**Crystals that contain sulfur compared by maximum zone-centre phonon frequency without LO shift and formation energy**

The following table gives maximum zone-centre phonon frequency without LO shift and formation energy for each of 9 crystals that contain sulfur, as calculated at the MACE-MPA-0 level in MACE.

| crystal | max. phonon at Γ, no LO shift (cm⁻¹) | formation energy (eV/atom) |
|---|---|---|
| CdSnTeS (R3m) | 155.1 | -0.37 |
| SnPb2SeS2 (P3m1) | 238.2 | -0.50 |
| HfZnTl2S4 (C2/m) | 301.6 | -0.88 |
| MgHg3S4 (Pm) | 302.1 | -0.45 |
| MgCu2GeSe2S2 (C2) | 316.6 | -0.55 |
| Mo2TeS3 (Ima2) | 360.8 | -0.48 |
| GaInS3 (I4/mcm) | 367.0 | -0.14 |
| Cu5PS4Cl2 (Amm2) | 446.2 | -0.30 |
| Mn2BeSeS2 (P3m1) | 497.9 | -0.57 |

The highest formation energy in the table belongs to GaInS3, at -0.14 eV/atom, and the lowest to HfZnTl2S4, at -0.88 eV/atom. No clear connection between the maximum zone-centre phonon frequency without LO shift and the formation energy can be seen in these data. Mo2TeS3 and GaInS3 have nearly the same maximum zone-centre phonon frequency without LO shift (360.8 cm⁻¹ and 367.0 cm⁻¹), but their formation energy differs clearly: -0.48 eV/atom against -0.14 eV/atom.